The table below lists the distance to the site's neighbours, change in volume per atom and maximum gap near the Fermi level of 11 point defects in crystals that contain gallium. All values were calculated with PBE+D3(BJ) in VASP 6.6.1.

```
crystal      crystal structure                                                                defect  mean distance to neighbours (Å)  change in volume (%)  max. gap near the Fermi level (eV)
Ga4In2Se3S3                 Cm                                                              12.5% Si                           2.3375                  −0.2                                 0.6
GaSe                  P6_3/mmc                                            Sb-doped, cell of 32 atoms                           2.6119                   0.6                                 0.5
GaInTeSe                   R3m  Br-doped, −2.4% biaxial strain in the (0001) plane, cell of 28 atoms                           2.8269                   0.0                                 0.8
Ga6In2Se5S3               P3m1                                                              5.56% Cd                           2.6029                   0.2                                 0.3
Ga2InSe3                  P3m1                                             S-doped, cell of 36 atoms                           2.3890                  −0.7                                 0.5
Ga3InS4                   P3m1                                            Al-doped, cell of 32 atoms                           2.3532                  −0.1                                 1.4
Ga2TeSe                    R3m  Cl-doped, −0.5% biaxial strain in the (0001) plane, cell of 28 atoms                           2.6155                  −0.1                                 0.4
GaInS2                   P-6m2                                                                 25% P                           2.2958                   0.4                                 0.4
Ga3InTe4                  P3m1                                             S-doped, cell of 32 atoms                           2.5541                  −1.6                                 0.3
GaInSeS                    R3m                                            Hg-doped, cell of 28 atoms                           2.6679                  −1.3                                 0.5
Ga2In2Se3S                P3m1                                                              12.5% Cd                           2.6069                   0.6                                 0.5
```

We find no clear connection between change in volume per atom and distance to the site's neighbours among these crystals.